Listed here are the estimated Vickers hardness and lattice parameter a of 9 crystals of space group P3m1 that contain nitrogen, as obtained from MACE-MPA-0 calculations run in MACE 0.3.16.

| crystal | estimated Vickers hardness (GPa) | a (Å) |
|---|---|---|
| Al2Ga3InN6 | 13.71 | 3.2262 |
| AlGaInN3 | 12.18 | 3.2730 |
| Al3GaPN3 | 10.72 | 3.2535 |
| Al3PN2 | 9.88 | 3.3141 |
| AlGa3PN3 | 9.76 | 3.2961 |
| AlGa3In4N8 | 9.30 | 3.3802 |
| AlGa2As2N | 5.01 | 3.6919 |
| Al2Ga4As5N | 4.14 | 3.9396 |
| AlIn3As3N | 3.93 | 4.0927 |

- The lattice parameter a ranges from 3.2262 Å for Al2Ga3InN6 to 4.0927 Å for AlIn3As3N.
- There is a tendency for the lattice parameter a to be smaller when the estimated Vickers hardness is higher.
- One exception is AlGaInN3. Its estimated Vickers hardness is higher than that of Al3GaPN3 (12.18 GPa against 10.72 GPa), and still its lattice parameter a, at 3.2730 Å, is larger than that of Al3GaPN3, at 3.2535 Å.
- If we separate the 3 crystals that contain arsenic from the rest, their mean lattice parameter a is 3.9081 Å, against 3.2905 Å for the rest.